# Crystals of space group C2/m: mean nearest-neighbour distance and minimum direct gap

Listed are 7 crystals of space group C2/m. For each, mean nearest-neighbour distance and minimum direct gap were calculated with SCAN, using VASP.

\begin{tabular}{lrr}
\hline
crystal & mean nearest-neighbour distance (Å) & minimum direct gap (eV) \\
\hline
Mg4HfSiO8 & 1.89 & 4.123 \\
YAl6GaN8 & 1.99 & 3.402 \\
Ca2TaBiO6 & 2.09 & 2.786 \\
Sr2TaBiO6 & 2.13 & 2.775 \\
Ba2TaBiO6 & 2.17 & 2.814 \\
Ge3Te2Se & 2.88 & 0.199 \\
Pb3Te2Se & 3.14 & 0.771 \\
\hline
\end{tabular}

The largest value of mean nearest-neighbour distance belongs to Pb3Te2Se (3.14 Å), the smallest to Mg4HfSiO8 (1.89 Å). A larger mean nearest-neighbour distance mostly goes with a smaller minimum direct gap.

One exception: mean nearest-neighbour distance is 2.17 Å for Ba2TaBiO6 and 2.09 Å for Ca2TaBiO6, while minimum direct gap is 2.814 eV for Ba2TaBiO6 and 2.786 eV for Ca2TaBiO6, so the minimum direct gap of Ba2TaBiO6 is larger despite its larger mean nearest-neighbour distance. In the series Ca2TaBiO6 2.09 Å, Sr2TaBiO6 2.13 Å, Ba2TaBiO6 2.17 Å, one element is replaced by the next heavier member of its group, and mean nearest-neighbour distance rises at each step.